## The mean nearest-neighbour distance, work function and surface energy of films with (100) faces

The mean nearest-neighbour distance, work function and surface energy of 8 films with (100) faces are shown below. They were computed with the unnamed code at the PBEsol level.

| crystal | crystal structure | film | mean nearest-neighbour distance (Å) | work function (eV) | surface energy (J/m²) |
|---|---|---|---|---|---|
| Sc4InN5(100) | C2/m | 13.8 Å | 2.1191 | 3.46 | 3.32 |
| TiMo(100) | Cmmm | 4.7 Å | 2.5501 | 3.61 | 2.70 |
| Al3NiRu(100) | I4mm | 9.2 Å | 2.4612 | 4.14 | 2.51 |
| MnFe5(100) | C2/m | 6.8 Å | 2.3381 | 4.34 | 3.16 |
| Pb3Te2S(100) | I4/mmm | 6.7 Å | 2.9762 | 4.36 | 0.44 |
| FeCoTe2(100) | Imm2 | 5.9 Å | 2.4322 | 4.63 | 0.84 |
| Cd2SeS(100) | P4/nmm | 6.0 Å | 2.6459 | 4.93 | 0.74 |
| TlCu2Te2(100) | I4/mmm | 3.9 Å | 2.5906 | 4.96 | 0.32 |

Of the crystals in the table, Pb3Te2S(100) has the largest mean nearest-neighbour distance, at 2.9762 Å. Sc4InN5(100) has the smallest, at 2.1191 Å. Crystals with a higher surface energy mostly have a smaller mean nearest-neighbour distance. Compare TiMo(100) and FeCoTe2(100). The surface energy is 2.70 J/m² for TiMo(100) and 0.84 J/m² for FeCoTe2(100). The mean nearest-neighbour distance is 2.5501 Å for TiMo(100) and 2.4322 Å for FeCoTe2(100). So TiMo(100) has the higher surface energy but the larger mean nearest-neighbour distance.